Calculations with HSEsol in the unnamed plane-wave code supply the band gaps of 12 crystals that contain scandium, which the following table sets side by side. A prior relaxation with PBE fixes the crystal structures used here. The mean atomic mass is simple arithmetic on the formula, not an output of the calculations.

| crystal | structure | band gap (eV) | mean atomic mass (u) |
|---|---|---|---|
| Sc2Co2N3Cl3 | P-6m2 | 0.000 | 36 |
| YSc2Al2N5 | R3m | 1.292 | 30 |
| ScInN2 | P4/mmm | 1.341 | 47 |
| Sc3AlN4 | I4/mmm | 1.363 | 27 |
| Sc3GaN4 | I4/mmm | 1.583 | 33 |
| YSc2Ga2N5 | R3m | 1.861 | 39 |
| Sc4AlInN6 | C2/m | 1.945 | 34 |
| YSc2In2N5 | Immm | 1.961 | 48 |
| YScGa2N4 | Cm | 2.261 | 41 |
| ScAlN2 | C2/m | 2.667 | 25 |
| ScAlGaN3 | C2/c | 3.257 | 31 |
| Sc2AlGaO6 | R3 | 6.148 | 28 |

The largest band gap belongs to Sc2AlGaO6 (6.148 eV) and the smallest to Sc2Co2N3Cl3 (0.000 eV). The mean atomic mass and the band gap show no clear relation in this table. Split the table in two: 5 crystals contain gallium and average a band gap of 3.022 eV, and the remaining ones average 1.510 eV. Calculations like these say nothing about whether each crystal can be made, and some of the crystals are purely theoretical.